The volume per atom, band gap, lattice parameter c and density shown below for 6 crystals of space group R-3m that contain sulfur were calculated with HSE06, with every run done in VASP.

<table>
<tr><th>crystal</th><th>volume per atom (Å³)</th><th>band gap (eV)</th><th>c (Å)</th><th>density (g/cm³)</th></tr>
<tr><td>MgZnS2</td><td>23.020</td><td>2.97</td><td>20.427</td><td>2.77</td></tr>
<tr><td>AlCuS2</td><td>18.588</td><td>2.55</td><td>20.561</td><td>3.45</td></tr>
<tr><td>Sr2TeS</td><td>32.225</td><td>2.43</td><td>22.198</td><td>4.31</td></tr>
<tr><td>Ca2TeS</td><td>27.572</td><td>2.19</td><td>21.073</td><td>3.61</td></tr>
<tr><td>Sn2SeS3</td><td>24.405</td><td>1.66</td><td>17.983</td><td>4.68</td></tr>
<tr><td>Mg2TeS</td><td>21.575</td><td>1.02</td><td>19.328</td><td>4.01</td></tr>
</table>

In this set, a higher density generally comes with a smaller band gap, although the relation is not strict. The rule does not hold for every pair. Although Sr2TeS has the higher density (4.31 g/cm³, compared with 3.61 g/cm³ for Ca2TeS), its band gap of 2.43 eV is larger than the 2.19 eV of Ca2TeS. Of all the crystals in the table, MgZnS2 has the largest band gap (2.97 eV) and Mg2TeS has the smallest band gap (1.02 eV). Down the group, the band gap rises at each step: Mg2TeS 1.02 eV, Ca2TeS 2.19 eV, Sr2TeS 2.43 eV.